The table lists the change in volume per atom and distance to the site's neighbours of 14 point defects in crystals that contain mercury, calculated with r2SCAN in the unnamed plane-wave code.

| crystal | crystal structure | defect | change in volume (%) | mean distance to neighbours (Å) |
|---|---|---|---|---|
| ZnCdHg4Se6 | Cm | 16.7% P | -2.9 | 2.435 |
| HgTe | zinc blende | Rh-doped, cell of 32 atoms | -2.0 | 2.563 |
| ZnHgS2 | P6_3mc | Au-doped, cell of 32 atoms | -1.1 | 2.459 |
| GaHgSbTe | R3m | 6.25% Se | -0.5 | 2.678 |
| MgHg3Te4 | I-42m | Ga-doped, cell of 32 atoms | 0.0 | 2.708 |
| HgP4 | P2_1/c | S-doped, cell of 30 atoms | 0.2 | 2.198 |
| HgPt2Se3 | P-3m1 | 8.33% Au | 0.5 | 2.688 |
| HgSO4 | Pmn2_1 | 12.5% In | 0.6 | 2.141 |
| Hg3S2Cl2 | I2_13 | Se-doped, cell of 28 atoms | 0.6 | 2.528 |
| Cd2Hg3Te3Se2 | Cm | Sb-doped, cell of 30 atoms | 0.9 | 2.744 |
| Mg2Zn2Hg3Te7 | Cm | Ga-doped, cell of 28 atoms | 1.3 | 2.752 |
| Ag2HgSiS4 | I-42m | Sb-doped, cell of 32 atoms | 1.7 | 2.695 |
| Cd3Hg3Te4Se2 | Cm | Cl-doped, cell of 24 atoms | 2.7 | 3.024 |
| HgS | zinc blende | 12.5% Pb | 4.1 | 2.777 |

In general, the distance to the site's neighbours rises with the change in volume per atom, although not in every case. Counter to this tendency, the distance to the site's neighbours of HgSO4 with 12.5% In (2.141 Å) is smaller than that of Rh-doped HgTe (2.563 Å), even though the change in volume per atom of HgSO4 with 12.5% In is larger (0.6 % vs -2.0 %). ZnCdHg4Se6 with 16.7% P marks the lower end of the change in volume per atom values with -2.9 %, and HgS with 12.5% Pb the upper end with 4.1 %.